Below are 11 crystals that contain tin. Their minimum optical phonon frequency and maximum zone-centre phonon frequency without LO shift were calculated using MACE-MPA-0 as implemented in MACE. Note on the columns: the mean atomic mass is taken from the formula, not calculated.

| crystal | structure | min. optical phonon at Γ (cm⁻¹) | max. phonon at Γ, no LO shift (cm⁻¹) | mean atomic mass (u) |
|---|---|---|---|---|
| GaSn11 | Cm | 24.50 | 126.58 | 114.63 |
| SiGe4Sn | P2_1 | 67.03 | 316.41 | 72.89 |
| Si3SnO8 | R3m | -210.07 | 1195.88 | 27.58 |
| BaMgSn2O6 | P4/mmm | -221.82 | 762.25 | 49.50 |
| Sr2TiSnO6 | I4/m | -43.58 | 742.75 | 43.78 |
| SnPb | R-3m | 33.66 | 77.28 | 162.95 |
| MoSnSe4 | Imma | -146.90 | 188.62 | 88.42 |
| ZrHfSiSnSe8 | Pmmm | -124.38 | 269.55 | 87.36 |
| Cd4SiSnO8 | P2/m | -191.64 | 722.03 | 51.74 |
| ZrHfSnPbO6 | F-43m | -192.86 | 810.66 | 69.16 |
| SnPbBi2O6 | R32 | -115.57 | 557.31 | 83.99 |

Of these crystals, SiGe4Sn has the highest minimum optical phonon frequency, at 67.03 cm⁻¹, whilst BaMgSn2O6 has the lowest minimum optical phonon frequency, at -221.82 cm⁻¹. The minimum optical phonon frequency generally runs against the maximum zone-centre phonon frequency without LO shift: where one is higher, the other is usually lower. Not every pair fits. Sr2TiSnO6 has a maximum zone-centre phonon frequency without LO shift of 742.75 cm⁻¹ and MoSnSe4 one of 188.62 cm⁻¹, yet the minimum optical phonon frequency of Sr2TiSnO6 (-43.58 cm⁻¹) is higher than that of MoSnSe4 (-146.90 cm⁻¹).

A negative frequency in this table marks an imaginary phonon mode, and a structure with one is not stable in this form.